Here we have 10 films with (11-20) faces, and for each one the table lists the work function and density of states near the Fermi level, all calculated with optB88-vdW in CP2K 2026.2. Just so it's clear where the structures come from, they had been relaxed with PBE beforehand, not with the method used for these values.

\begin{tabular}{lrrrr}
\hline
crystal & crystal structure & film & work function (eV) & DOS within 0.2 eV of the Fermi level (states/eV per atom) \\
\hline
Si2GeC(11-20) & P3m1 & 5.2 Å & 5.174 & 0.489 \\
W3AsC2(11-20) & – & 9 Å, As at the surface & 5.063 & 0.452 \\
InAg(11-20) & P3m1 & 6.5 Å & 4.290 & 0.376 \\
NbSiC2(11-20) & R3m & 8.0 Å & 4.329 & 0.295 \\
TiS(11-20) & WC type & 11.4 Å & 3.986 & 0.662 \\
WMoC(11-20) & R3m & 4.5 Å & 4.281 & 0.999 \\
Hf2Ti2CN3(11-20) & R-3m & 7.8 Å & 3.612 & 0.504 \\
MoP(11-20) & WC type & 9.7 Å & 4.811 & 0.904 \\
TaNbCN(11-20) & R3m & 7.9 Å & 4.264 & 0.403 \\
Ga2SbP(11-20) & R-3m & 7.4 Å & 4.450 & 0.413 \\
\hline
\end{tabular}

There is no obvious connection in this table between the density of states near the Fermi level of a crystal and its work function. If we look down the density of states near the Fermi level column, WMoC(11-20) has the highest density of states near the Fermi level, 0.999 states/eV per atom, while NbSiC2(11-20) has the lowest density of states near the Fermi level, 0.295 states/eV per atom.